## Crystals that contain carbon: net spin moments per atom

With MS2 in VASP, the net spin moments per atom were calculated for 7 crystals that contain carbon. The table collects the results. All structures were first relaxed with PBE, and these relaxed structures were used here. The column for mean atomic mass comes straight from the formula of each crystal, not from the calculations.

```
crystal     structure  net moment per atom (μB)  mean atomic mass (u)
V3Ge2Sn2C3       P3m1                     0.558                  57.2
TiSiSnC          P3m1                     0.071                  51.7
HgRu3C          Pm-3m                     0.367                 103.2
Hg3Ru9BC2       P-3m1                     0.367                 103.1
VSiSnC           P3m1                     0.843                  52.4
RuWCN            Pmm2                     0.105                  77.7
Hg3Ru9B2C       P-3m1                     0.369                 103.0
```

Of all entries, VSiSnC has the largest net spin moment per atom (0.843 μB) and TiSiSnC the smallest (0.071 μB). Between net spin moment per atom and mean atomic mass there is no evident trend across the listed crystals.